Calculated maximum atomic spin moment and formation energy for crystals of four elements

The table below lists the maximum atomic spin moment and formation energy of 17 crystals of four elements, calculated with PBEsol in the unnamed plane-wave code.

```json
[
  {"crystal": "LuScFe4O8", "structure": "C2/m", "max. spin moment of an atom (μB)": 3.50, "formation energy (eV/atom)": -1.97},
  {"crystal": "Ti2VWO8", "structure": "Cm", "max. spin moment of an atom (μB)": 1.32, "formation energy (eV/atom)": -2.62},
  {"crystal": "MgCoPt2O4", "structure": "P2/m", "max. spin moment of an atom (μB)": 0.14, "formation energy (eV/atom)": -1.24},
  {"crystal": "Ti3CrAlN5", "structure": "Cm", "max. spin moment of an atom (μB)": 1.15, "formation energy (eV/atom)": -1.50},
  {"crystal": "ZrRuPb2O6", "structure": "Fm-3m", "max. spin moment of an atom (μB)": 1.03, "formation energy (eV/atom)": -1.77},
  {"crystal": "SmCoBiF", "structure": "P4/nmm", "max. spin moment of an atom (μB)": 5.52, "formation energy (eV/atom)": -1.49},
  {"crystal": "CoNiCu4Ag2", "structure": "P4/mmm", "max. spin moment of an atom (μB)": 1.45, "formation energy (eV/atom)": 0.22},
  {"crystal": "Ni2GeO4F2", "structure": "Pnma", "max. spin moment of an atom (μB)": 0.76, "formation energy (eV/atom)": -1.31},
  {"crystal": "Fe3CoNi5Pt3", "structure": "Pmmm", "max. spin moment of an atom (μB)": 2.97, "formation energy (eV/atom)": -0.11},
  {"crystal": "V4Fe7RhSi4", "structure": "P-43m", "max. spin moment of an atom (μB)": 0.80, "formation energy (eV/atom)": -0.55},
  {"crystal": "Mg3Zn2CuO6", "structure": "P3m1", "max. spin moment of an atom (μB)": 0.31, "formation energy (eV/atom)": -1.87},
  {"crystal": "Co5PdSi5Ge", "structure": "Pmm2", "max. spin moment of an atom (μB)": 0.49, "formation energy (eV/atom)": -0.44},
  {"crystal": "ZrFeN2Cl", "structure": "F222", "max. spin moment of an atom (μB)": 2.37, "formation energy (eV/atom)": -0.63},
  {"crystal": "Ba2VMnO6", "structure": "Pmm2", "max. spin moment of an atom (μB)": 2.85, "formation energy (eV/atom)": -2.56},
  {"crystal": "Y2TiCoO6", "structure": "Fm-3m", "max. spin moment of an atom (μB)": 0.71, "formation energy (eV/atom)": -2.68},
  {"crystal": "TiGa2InSb4", "structure": "Pmm2", "max. spin moment of an atom (μB)": 0.72, "formation energy (eV/atom)": 0.03},
  {"crystal": "LiVFeO4", "structure": "Cmcm", "max. spin moment of an atom (μB)": 3.30, "formation energy (eV/atom)": -2.00}
]
```

No clear trend links the formation energy to the maximum atomic spin moment in these results. With a formation energy of −1.50 eV/atom, Ti3CrAlN5 is very close to SmCoBiF (−1.49 eV/atom), but the maximum atomic spin moment differs markedly between the two (1.15 μB against 5.52 μB). SmCoBiF has the largest maximum atomic spin moment in the table, at 5.52 μB, whereas the smallest maximum atomic spin moment belongs to MgCoPt2O4, at 0.14 μB.